Lattice parameter a, net spin moment per atom and density computed for crystals of space group Pm-3m that contain carbon

We calculated the lattice parameter a, net spin moment per atom and density of 7 crystals of space group Pm-3m that contain carbon with PBE, using GPAW. The results are listed below. The mean atomic mass was obtained from the formula and is not an output of the runs.

```json
[
  {"crystal": "Co3PbC", "a (Å)": 3.9053, "net moment per atom (μB)": 0.45, "density (g/cm³)": 11.04, "mean atomic mass (u)": 79.2},
  {"crystal": "ZnCo3C", "a (Å)": 3.7411, "net moment per atom (μB)": 0.22, "density (g/cm³)": 8.06, "mean atomic mass (u)": 50.8},
  {"crystal": "Mn3GeC", "a (Å)": 3.7978, "net moment per atom (μB)": 0.58, "density (g/cm³)": 7.56, "mean atomic mass (u)": 49.9},
  {"crystal": "Mn3GaC", "a (Å)": 3.8175, "net moment per atom (μB)": 0.81, "density (g/cm³)": 7.36, "mean atomic mass (u)": 49.3},
  {"crystal": "CaNi3C", "a (Å)": 3.9581, "net moment per atom (μB)": 0.07, "density (g/cm³)": 6.11, "mean atomic mass (u)": 45.6},
  {"crystal": "AlFe3C", "a (Å)": 3.7676, "net moment per atom (μB)": 0.62, "density (g/cm³)": 6.41, "mean atomic mass (u)": 41.3},
  {"crystal": "LiNi3C", "a (Å)": 3.7582, "net moment per atom (μB)": 0.13, "density (g/cm³)": 6.10, "mean atomic mass (u)": 39.0}
]
```

Of all entries, Co3PbC has the highest density (11.04 g/cm³) and LiNi3C the lowest density (6.10 g/cm³). There is a tendency for the mean atomic mass to be higher when the density is higher.

AlFe3C and CaNi3C run counter to this tendency. The density of AlFe3C (6.41 g/cm³) exceeds that of CaNi3C (6.11 g/cm³), whereas the mean atomic mass of AlFe3C (41.3 u) is lower than that of CaNi3C (45.6 u). Comparing CaNi3C with AlFe3C, the heavier atoms point to a higher density for CaNi3C. The larger volume per atom of CaNi3C, 12.402 Å³ against 10.696 Å³, reverses this and makes CaNi3C the less dense crystal.